Results for crystals of space group R-3m: mean nearest-neighbour distance, density of states near the Fermi level, density and formation energy

The following values are calculated, not measured: mean nearest-neighbour distance, density of states near the Fermi level, density and formation energy for 9 crystals of space group R-3m, obtained with PBEsol in Quantum ESPRESSO.

| crystal | mean nearest-neighbour distance (Å) | DOS within 0.2 eV of the Fermi level (states/eV per atom) | density (g/cm³) | formation energy (eV/atom) |
|---|---|---|---|---|
| Ni4Rh | 2.46 | 1.583 | 10.0 | 0.0635 |
| Ti2Al3 | 2.82 | 1.022 | 3.6 | -0.1725 |
| Bi4TeSe3 | 3.05 | 0.534 | 8.9 | -0.1750 |
| CoRuSi4 | 2.30 | 0.344 | 5.5 | -0.4391 |
| Hf2Mo3N5 | 2.18 | 0.557 | 11.4 | -0.9386 |
| LiCdO2 | 2.19 | 1.098 | 5.8 | -1.0686 |
| Zr2SN | 2.36 | 0.388 | 6.5 | -1.7718 |
| Hf2CO | 2.26 | 0.265 | 13.4 | -1.8635 |
| ZrHf3N4 | 2.24 | 0.303 | 12.3 | -1.9627 |

On the whole, the formation energy follows the density of states near the Fermi level: where the density of states near the Fermi level is higher, the formation energy is usually higher too. This does not hold for LiCdO2 and Bi4TeSe3. Although the density of states near the Fermi level of LiCdO2 is higher (1.098 states/eV per atom compared with 0.534 states/eV per atom), its formation energy is lower (-1.0686 eV/atom compared with -0.1750 eV/atom). The formation energy ranges from -1.9627 eV/atom for ZrHf3N4 to 0.0635 eV/atom for Ni4Rh.